## Crystals with the Heusler structure that contain copper: mean nearest-neighbour distance, Poisson's ratio, Young's modulus and elastic constant C12

Below are 12 crystals with the Heusler structure that contain copper with their mean nearest-neighbour distance, Poisson's ratio, Young's modulus and elastic constant C12. The values come from PET-OMat-S calculations run in UPET 0.3.1.

```json
[
  {"crystal": "Ti2CuMo", "mean nearest-neighbour distance (Å)": 2.70, "Poisson's ratio": 0.332, "Young's modulus (GPa)": 146, "C12 (GPa)": 111.71},
  {"crystal": "CdCu2Pb", "mean nearest-neighbour distance (Å)": 2.89, "Poisson's ratio": 0.463, "Young's modulus (GPa)": 15, "C12 (GPa)": 66.06},
  {"crystal": "TiCu2Ag", "mean nearest-neighbour distance (Å)": 2.65, "Poisson's ratio": 0.363, "Young's modulus (GPa)": 106, "C12 (GPa)": 120.86},
  {"crystal": "ZnNi2Cu", "mean nearest-neighbour distance (Å)": 2.47, "Poisson's ratio": 0.361, "Young's modulus (GPa)": 134, "C12 (GPa)": 154.36},
  {"crystal": "AlCu2Ag", "mean nearest-neighbour distance (Å)": 2.63, "Poisson's ratio": 0.404, "Young's modulus (GPa)": 68, "C12 (GPa)": 115.58},
  {"crystal": "Al2CoCu", "mean nearest-neighbour distance (Å)": 2.53, "Poisson's ratio": 0.315, "Young's modulus (GPa)": 161, "C12 (GPa)": 127.44},
  {"crystal": "In2CoCu", "mean nearest-neighbour distance (Å)": 2.75, "Poisson's ratio": 0.381, "Young's modulus (GPa)": 72, "C12 (GPa)": 94.86},
  {"crystal": "Ga2CoCu", "mean nearest-neighbour distance (Å)": 2.55, "Poisson's ratio": 0.399, "Young's modulus (GPa)": 81, "C12 (GPa)": 129.27},
  {"crystal": "Al2NiCu", "mean nearest-neighbour distance (Å)": 2.53, "Poisson's ratio": 0.323, "Young's modulus (GPa)": 149, "C12 (GPa)": 125.31},
  {"crystal": "Ni2CuSb", "mean nearest-neighbour distance (Å)": 2.59, "Poisson's ratio": 0.417, "Young's modulus (GPa)": 73, "C12 (GPa)": 144.82},
  {"crystal": "Al2CuRh", "mean nearest-neighbour distance (Å)": 2.60, "Poisson's ratio": 0.349, "Young's modulus (GPa)": 138, "C12 (GPa)": 137.98},
  {"crystal": "Cu2AgSn", "mean nearest-neighbour distance (Å)": 2.76, "Poisson's ratio": 0.416, "Young's modulus (GPa)": 49, "C12 (GPa)": 95.98}
]
```

The mean nearest-neighbour distance mostly runs against the elastic constant C12. A higher elastic constant C12 usually comes with a smaller mean nearest-neighbour distance. Compare Al2CuRh with Al2NiCu. With 137.98 GPa against 125.31 GPa, Al2CuRh has the higher elastic constant C12. Its mean nearest-neighbour distance, however, is larger, at 2.60 Å against 2.53 Å.